We calculated the band gap, mean nearest-neighbour distance and formation energy of 12 crystals of space group I4mm that contain bromine with PBE, using VASP 6.6.1, and collected the results in the table. You can get the mean atomic mass from the formula alone, without any calculation of the crystal.

| crystal | band gap (eV) | mean nearest-neighbour distance (Å) | formation energy (eV/atom) | mean atomic mass (u) |
|---|---|---|---|---|
| In4Tl4I3Br4Cl | 1.6 | 3.3188 | -0.740 | 125.8 |
| In4Tl4IBr4Cl3 | 1.7 | 3.2746 | -0.808 | 114.4 |
| K2OsI5Br | 0.0 | 2.9376 | -0.739 | 109.2 |
| Cs2InBiBr5Cl | 0.9 | 3.1109 | -1.320 | 102.5 |
| K2WBr5Cl | 0.0 | 2.7597 | -1.125 | 77.4 |
| BaCu2PBr | 0.2 | 2.7051 | -0.765 | 75.1 |
| K2OsBrCl5 | 0.0 | 2.6338 | -1.145 | 58.4 |
| KNi2PBr | 0.0 | 2.5502 | -0.478 | 53.5 |
| Sr4H4Br3Cl | 3.9 | 2.7362 | -1.467 | 52.5 |
| K2OsBrF5 | 0.0 | 2.2361 | -1.999 | 49.3 |
| Sr4H4BrCl3 | 4.1 | 2.7110 | -1.536 | 45.1 |
| K2OsH5Br | 0.3 | 2.0426 | -0.212 | 39.3 |

The largest mean nearest-neighbour distance in the table belongs to In4Tl4I3Br4Cl (3.3188 Å), the smallest to K2OsH5Br (2.0426 Å). As a rule, the larger the mean nearest-neighbour distance, the higher the mean atomic mass, though not without exceptions. One pair that goes against it is Sr4H4BrCl3 (mean nearest-neighbour distance 2.7110 Å, mean atomic mass 45.1 u) and KNi2PBr (mean nearest-neighbour distance 2.5502 Å, mean atomic mass 53.5 u). Sr4H4BrCl3 has the larger mean nearest-neighbour distance, yet its mean atomic mass is lower. Whether all of these crystals can be made is beyond what such calculations show, and some are only known on paper.